This entry holds the lattice parameter a and density of 7 crystals of space group P-62m that contain boron, as calculated with PBEsol in VASP. Unlike the other columns, the mean atomic mass is taken from the formula rather than calculated.

```
crystal     a (Å)  density (g/cm³)  mean atomic mass (u)
TaFeB       5.909           12.845                    83
HfRuB       6.463           12.665                    97
ZrRuB       6.507            8.649                    68
NbFeB       5.920            8.253                    53
Fe6Si2B     6.126            7.133                    45
VFeB        5.698            7.064                    39
Ti3Ni3Si2B  6.834            5.956                    43
```

In this table I see no clear relation between lattice parameter a and density.